Calculated values of electron affinity, mean nearest-neighbour distance and band gap for films with (100) faces

The table below lists the electron affinity, mean nearest-neighbour distance and band gap of 13 films with (100) faces. I calculated all values with PBEsol in the unnamed code.

```json
[
  {"crystal": "Al2GaInN4(100)", "crystal structure": "I-4", "film": "6.8 Å", "electron affinity (eV)": 4.61, "mean nearest-neighbour distance (Å)": 1.86, "band gap (eV)": 0.2},
  {"crystal": "In2CuAsSe2(100)", "crystal structure": "I-4m2", "film": "4.2 Å", "electron affinity (eV)": 4.29, "mean nearest-neighbour distance (Å)": 2.48, "band gap (eV)": 0.5},
  {"crystal": "GaIn2Sb2As(100)", "crystal structure": "Imm2", "film": "8.8 Å", "electron affinity (eV)": 3.87, "mean nearest-neighbour distance (Å)": 2.58, "band gap (eV)": 0.7},
  {"crystal": "Cd3Hg2SeS4(100)", "crystal structure": "I-4m2", "film": "8.3 Å", "electron affinity (eV)": 4.62, "mean nearest-neighbour distance (Å)": 2.48, "band gap (eV)": 1.0},
  {"crystal": "PbSbS2Br(100)", "crystal structure": "C2/m", "film": "13.7 Å", "electron affinity (eV)": 4.31, "mean nearest-neighbour distance (Å)": 2.65, "band gap (eV)": 1.0},
  {"crystal": "MgGeN2(100)", "crystal structure": "Pna2_1", "film": "11.0 Å", "electron affinity (eV)": 3.50, "mean nearest-neighbour distance (Å)": 1.87, "band gap (eV)": 1.4},
  {"crystal": "LaSbO4(100)", "crystal structure": "Pbcn", "film": "8.1 Å", "electron affinity (eV)": 4.15, "mean nearest-neighbour distance (Å)": 2.02, "band gap (eV)": 2.5},
  {"crystal": "Na3VO4(100)", "crystal structure": "I-42m", "film": "5.0 Å", "electron affinity (eV)": 1.78, "mean nearest-neighbour distance (Å)": 1.88, "band gap (eV)": 2.8},
  {"crystal": "HfSiO4(100)", "crystal structure": "Pmn2_1", "film": "4.5 Å", "electron affinity (eV)": 3.48, "mean nearest-neighbour distance (Å)": 1.74, "band gap (eV)": 3.0},
  {"crystal": "Sr2TaGaO6(100)", "crystal structure": "I4/m", "film": "11.1 Å", "electron affinity (eV)": 2.64, "mean nearest-neighbour distance (Å)": 2.03, "band gap (eV)": 3.3},
  {"crystal": "PbClF(100)", "crystal structure": "P4/nmm", "film": "4.1 Å", "electron affinity (eV)": 3.30, "mean nearest-neighbour distance (Å)": 2.47, "band gap (eV)": 3.7},
  {"crystal": "CaLi2SiO4(100)", "crystal structure": "I-42m", "film": "10.0 Å", "electron affinity (eV)": 2.93, "mean nearest-neighbour distance (Å)": 1.79, "band gap (eV)": 3.9},
  {"crystal": "HfO2(100)", "crystal structure": "Pca2_1", "film": "10.5 Å", "electron affinity (eV)": 3.07, "mean nearest-neighbour distance (Å)": 2.00, "band gap (eV)": 4.1}
]
```

On the whole, the electron affinity is smaller where the band gap is larger, though not in every case. The tendency does not hold for PbClF(100) and Na3VO4(100). The band gap of PbClF(100) is 3.7 eV and that of Na3VO4(100) is 2.8 eV, but the electron affinity of PbClF(100), 3.30 eV, is larger than the 1.78 eV of Na3VO4(100).

The tendency is likewise broken by Cd3Hg2SeS4(100) and In2CuAsSe2(100): the band gap is larger for Cd3Hg2SeS4(100) (1.0 eV) than for In2CuAsSe2(100) (0.5 eV), but the electron affinity is larger for Cd3Hg2SeS4(100) (4.62 eV) than for In2CuAsSe2(100) (4.29 eV). Of all the crystals here, HfO2(100) has the largest band gap (4.1 eV), while Al2GaInN4(100) has the smallest (0.2 eV).